Here we compare 10 sheets that contain tin by their layer spacing, energy above the bulk, band gap and mean nearest-neighbour distance. All values come from calculations with r2SCAN+D3(BJ) in the unnamed code.

```
crystal           form  layer spacing (Å)  energy above the bulk (J/m²)  band gap (eV)  mean nearest-neighbour distance (Å)
CuSnO2        2 layers               4.50                         0.338            0.0                               1.9964
CdSn5O6       2 layers               4.78                         0.659            0.4                               2.1604
Zr2TiSnN4Cl4  3 layers               8.04                         0.249            1.7                               2.1986
Sn2AsPCl2     3 layers               6.52                         0.355            0.0                               2.4061
TiSn3SeS7     2 layers               5.96                         0.312            0.8                               2.5002
HfSn3S8       3 layers               5.91                         0.316            1.2                               2.5621
Sn2SeS3       4 layers               6.05                         0.298            1.1                               2.5917
Ga2SnI6       4 layers               7.68                         0.179            2.3                               2.6288
Sn3Se4S2      2 layers               6.18                         0.296            1.3                               2.6332
Sn4Se7S       2 layers               6.23                         0.322            1.1                               2.6741
```

Of all entries, CdSn5O6 has the highest energy above the bulk, at 0.659 J/m², and Ga2SnI6 the lowest energy above the bulk, at 0.179 J/m². In most cases, a crystal with a larger band gap shows a lower energy above the bulk. Compare CdSn5O6 with CuSnO2: the band gap is 0.4 eV for CdSn5O6 and 0.0 eV for CuSnO2, while the energy above the bulk is 0.659 J/m² and 0.338 J/m². So the crystal with the larger band gap here has the higher energy above the bulk.